Shear modulus, maximum zone-centre phonon frequency without LO shift, minimum direct gap and bulk modulus of crystals that contain silicon

For 9 crystals that contain silicon, shear modulus, maximum zone-centre phonon frequency without LO shift, minimum direct gap and bulk modulus were calculated with PBE+D3(BJ) using the unnamed plane-wave code. The results are tabulated below.

```
crystal         shear modulus (GPa)  max. phonon at Γ, no LO shift (cm⁻¹)  minimum direct gap (eV)  bulk modulus (GPa)
SiPbS4 (P-4m2)                 15.4                                   558                    0.669                30.4
Mg2SiSnO6 (R3)                 95.7                                   693                    3.638               164.7
TiSiS4 (P-4m2)                 16.7                                   609                    1.185                30.1
SiPbO3 (Cmcm)                  76.4                                   709                    1.327               129.9
SiGeS4 (P-4m2)                 19.4                                   615                    1.727                33.3
SiGe5AsP5 (Cm)                 35.5                                   473                    0.400                42.7
SiSeS (P3m1)                   31.5                                   516                    1.450                44.4
SiSnS4 (P-4m2)                 16.7                                   578                    1.462                30.5
SiGeP2 (Cm)                    33.2                                   490                    0.366                39.5
```

In most cases, the minimum direct gap increases as the maximum zone-centre phonon frequency without LO shift does. Against this tendency, TiSiS4 has a higher maximum zone-centre phonon frequency without LO shift than SiSeS (609 cm⁻¹ against 516 cm⁻¹) and still a smaller minimum direct gap (1.185 eV against 1.450 eV).